The unnamed code was used to calculate maximum atomic spin moment, distance to the site's neighbours and change in volume per atom at the HSE06 level for 6 cobalt-doped crystals, and the table reports the values obtained.

\begin{tabular}{lrrrrr}
\hline
crystal & crystal structure & defect & max. spin moment of an atom (μB) & mean distance to neighbours (Å) & change in volume (\%) \\
\hline
Ag3Pt & Cu3Au type & Co-doped, cell of 32 atoms & 2.1 & 2.868 & -0.10 \\
Au5Sn & R32 & Co-doped, cell of 24 atoms & 2.1 & 2.887 & -1.76 \\
SrPdAs & P6\_3/mmc & Co-doped, cell of 24 atoms & 2.2 & 2.351 & -0.65 \\
MgTe & wurtzite & Co-doped, cell of 48 atoms & 2.6 & 2.674 & -0.67 \\
LiTaO3 & R3c & Co-doped, cell of 40 atoms & 2.8 & 1.933 & -1.18 \\
MnRu2Sb & Heusler & Co-doped, cell of 32 atoms & 4.1 & 2.668 & -0.44 \\
\hline
\end{tabular}

The largest distance to the site's neighbours in the table belongs to Co-doped Au5Sn (2.887 Å), the smallest to Co-doped LiTaO3 (1.933 Å). A larger maximum atomic spin moment is mostly accompanied by a smaller distance to the site's neighbours. The tendency does not hold for Co-doped MgTe compared with Co-doped SrPdAs. Although the maximum atomic spin moment of Co-doped MgTe is larger (2.6 μB against 2.2 μB), its distance to the site's neighbours, 2.674 Å, is larger than the 2.351 Å of Co-doped SrPdAs.